# Carbon vacancies in crystals that contain carbon: outward shift of the neighbours, defect formation energy and maximum shift of a host atom

The values of outward shift of the neighbours, defect formation energy and maximum shift of a host atom in the table come from r2SCAN calculations in VASP 6.6.1 on 8 carbon vacancies in crystals that contain carbon.

```
crystal    crystal structure                                                     defect  mean outward shift of neighbours (Å)  defect formation energy (eV)  max. shift of a host atom (Å)
Al2CO                  P-6m2                                C vacancy, cell of 31 atoms                                   0.0                         5.127                            0.1
ZrTi2C3                P-3m1                 C vacancy (next to 6 Ti), cell of 23 atoms                                   0.1                         1.248                            0.1
TiTaC2                P4/mmm        C vacancy (next to 2 Ta and 4 Ti), cell of 31 atoms                                   0.1                         1.049                            0.1
Hf2Mo2C3                 R3m                  C vacancy (site 1 of 3), cell of 27 atoms                                   0.0                         2.054                            0.2
Hf4TaC5                 I4/m        C vacancy (next to 4 Hf and 2 Ta), cell of 29 atoms                                   0.1                         1.446                            0.2
Zr2HfAlC4               Pmmm  C vacancy (next to 2 Al, 2 Hf and 2 Zr), cell of 31 atoms                                   0.2                        -1.217                            0.2
Si5SnC6                 P31m                  C vacancy (site 3 of 3), cell of 35 atoms                                   0.0                         3.920                            0.5
Si7SnC8                   Cm                  C vacancy (site 8 of 8), cell of 31 atoms                                   0.0                         2.879                            0.5
```

Of all entries, the C vacancy in Al2CO has the highest defect formation energy, at 5.127 eV, and the C vacancy in Zr2HfAlC4 has the lowest, at -1.217 eV. A larger outward shift of the neighbours tends to go with a lower defect formation energy in this set. Splitting the table, we find a mean defect formation energy of 0.761 eV for the 3 crystals that contain hafnium and of 2.845 eV for all others.

The energies given are for neutral defects and for exchange of atoms with the pure elements.